The following table gives the density and band gap for 14 crystals of three elements. The values are results of PBE+D3(BJ) calculations run in the unnamed code. Mean atomic masses are also listed. They follow from the formula of each crystal rather than from the calculations.

| crystal | mean atomic mass (u) | density (g/cm³) | band gap (eV) |
|---|---|---|---|
| PCS4 (F-43m) | 29 | 2.15 | 0.0 |
| PCS4 (P6/mmm) | 29 | 2.30 | 0.0 |
| Ga8TeS7 (Pm) | 57 | 4.16 | 1.0 |
| Cs2Ga2Se5 (C2/c) | 89 | 4.48 | 2.0 |
| Ga8Se5S3 (Pm) | 66 | 4.64 | 1.1 |
| SnAs2Se2 (P-3m1) | 85 | 4.98 | 0.0 |
| Sn5Se8S2 (Cm) | 86 | 5.68 | 0.7 |
| Zr4HSe8 (P-3m1) | 77 | 5.85 | 0.0 |
| Sn8TeSe7 (Pm) | 102 | 5.88 | 1.0 |
| BaTiO3 (P4mm) | 47 | 5.99 | 1.9 |
| Sn8HSe8 (F-43m) | 93 | 6.21 | 0.0 |
| ZrBiSe3 (P3m1) | 107 | 6.55 | 0.0 |
| YPt2S4 (P-3m1) | 87 | 7.78 | 0.0 |
| LaPd3P (I-43m) | 98 | 8.94 | 0.0 |

Among the entries, LaPd3P has the highest density, at 8.94 g/cm³, and PCS4 (F-43m) has the lowest density, at 2.15 g/cm³. As a rule, though not without exceptions, a higher mean atomic mass is accompanied by a higher density.

Against this tendency, Cs2Ga2Se5 has a higher mean atomic mass than BaTiO3 (89 u and 47 u) but a lower density (4.48 g/cm³ and 5.99 g/cm³). Cs2Ga2Se5 is less dense than BaTiO3 even though its atoms are heavier. The reason is that they take up more room, with a volume per atom of 32.9 Å³ against 12.9 Å³. Sn8TeSe7 and YPt2S4 also depart from the tendency. The mean atomic mass of Sn8TeSe7 is higher (102 u compared with 87 u), but its density is lower, at 5.88 g/cm³ against 7.78 g/cm³ for YPt2S4. The comparison between Sn8TeSe7 and YPt2S4 shows that atomic mass alone does not determine density. The atoms of Sn8TeSe7 occupy more volume, at 28.8 Å³ per atom as opposed to 18.5 Å³, and this is why Sn8TeSe7 is the less dense crystal despite its heavier atoms. Averaged over the 6 crystals that contain sulfur, the density is 4.45 g/cm³. The average for the other crystals is 6.11 g/cm³.